### Calculated band gap and surface energy for films that contain oxygen

This entry collects the band gap and surface energy of 15 films that contain oxygen. All values come from LDA calculations run in SIESTA.

```
crystal        crystal structure    film  band gap (eV)  surface energy (J/m²)
SrZrO2(11-20)                R3m   3.6 Å            0.0                  0.714
Bi2SeO2(101)              I4/mmm   7.4 Å            1.6                  0.715
TiNbO4(010)                 Cmmm  13.4 Å            0.0                  0.857
Ca4SbPO(100)                I4mm   4.5 Å            1.7                  0.897
TaAlO4(100)                I-4m2   3.8 Å            4.1                  1.124
GeO2(0001)                P3_121   7.5 Å            2.7                  1.125
ZnO(10-10)              wurtzite   8.4 Å            1.2                  1.405
SrW2O6(010)                 C2/m   4.4 Å            2.6                  1.458
In2O3(0001)                 R-3c   4.9 Å            1.3                  1.516
LiNbO3(11-20)                R3c   7.6 Å            2.6                  1.570
LiGaO2(100)               Pna2_1   8.1 Å            2.0                  1.640
Rh2O3(0001)                 R-3c   4.7 Å            0.0                  1.784
SbO2(001)                   C2/c  11.7 Å            0.0                  1.789
ZrHf3O8(010)                Cmmm   3.5 Å            0.0                  2.338
MgO(110)               rock salt   4.5 Å            1.3                  2.846
```

Across these crystals, knowing the surface energy says little about the band gap.